Crystals that contain oxygen: band gap and volume per atom

Calculated values of band gap and volume per atom for 11 crystals that contain oxygen follow. Method: PBE, program: the unnamed code. Band gaps from PBE are usually smaller than measured ones.

<table>
<tr><th>crystal</th><th>structure</th><th>band gap (eV)</th><th>volume per atom (Å³)</th></tr>
<tr><td>Ag2O</td><td>antifluorite</td><td>0.000</td><td>16.1</td></tr>
<tr><td>Mg3Sn2O5</td><td>Immm</td><td>0.000</td><td>13.4</td></tr>
<tr><td>ScNbO4</td><td>P2/c</td><td>3.514</td><td>11.9</td></tr>
<tr><td>WMoO6</td><td>P4mm</td><td>0.197</td><td>14.5</td></tr>
<tr><td>SrEuO2</td><td>Pm</td><td>0.000</td><td>16.9</td></tr>
<tr><td>Ba3ZrNb2O9</td><td>P-3m1</td><td>0.000</td><td>14.3</td></tr>
<tr><td>W2TeO9</td><td>Cm</td><td>1.418</td><td>15.2</td></tr>
<tr><td>Sc2P3H3O9</td><td>P6_3/m</td><td>4.657</td><td>14.5</td></tr>
<tr><td>LiAlO2</td><td>P6_3/mmc</td><td>3.926</td><td>10.0</td></tr>
<tr><td>MoO3</td><td>P4/nmm</td><td>0.000</td><td>14.9</td></tr>
<tr><td>ZnCoNiO4</td><td>Imma</td><td>0.000</td><td>9.9</td></tr>
</table>

The volume per atom ranges from 9.9 Å³ for ZnCoNiO4 to 16.9 Å³ for SrEuO2. Volume per atom and band gap look unrelated across these entries. LiAlO2 and ZnCoNiO4 have nearly the same volume per atom, 10.0 Å³ and 9.9 Å³, but clearly different band gaps, 3.926 eV and 0.000 eV.